The following table gives the change in volume per atom, distance to the site's neighbours and maximum gap near the Fermi level for 11 point defects in crystals that contain tellurium. Every entry is the result of an r2SCAN+D3(BJ) calculation performed with the unnamed code.

```
crystal      crystal structure                      defect  change in volume (%)  mean distance to neighbours (Å)  max. gap near the Fermi level (eV)
GaInTeSe                   R3m  Bi-doped, cell of 28 atoms                 -0.53                            2.688                               0.671
Sb2Te2Se                  R-3m  Br-doped, cell of 35 atoms                  0.47                            3.105                               0.255
BiSb3Te5Se                 R3m   N-doped, cell of 40 atoms                 -1.86                            2.137                               0.531
Sb2TeSe2                   R3m  Bi-doped, cell of 35 atoms                  0.60                            2.954                               0.530
Ga2In2TeSe3                R3m  Bi-doped, cell of 32 atoms                  1.36                            2.673                               0.266
ZnTe                  wurtzite  Na-doped, cell of 36 atoms                  1.50                            2.859                               1.838
W4Te3S5                     Cm   V-doped, cell of 24 atoms                 -0.90                            2.425                               0.648
Ga4Te3Se                 P-3m1   P-doped, cell of 48 atoms                 -2.03                            2.319                               0.458
Cd3TeSe2                  P3m1                       25% P                 -2.41                            2.560                               0.323
BeTe               zinc blende                     12.5% S                 -4.79                            2.215                               2.168
InSiTe3                  P-31m   P-doped, cell of 30 atoms                 -2.21                            2.214                               0.631
```

The distance to the site's neighbours ranges from 2.137 Å for N-doped BiSb3Te5Se to 3.105 Å for Br-doped Sb2Te2Se. By and large, distance to the site's neighbours and change in volume per atom move in the same direction in this table. A counterexample: Cd3TeSe2 with 25% P (distance to the site's neighbours 2.560 Å, change in volume per atom -2.41 %) and N-doped BiSb3Te5Se (distance to the site's neighbours 2.137 Å, change in volume per atom -1.86 %). The distance to the site's neighbours of Cd3TeSe2 with 25% P is larger, yet its change in volume per atom is smaller.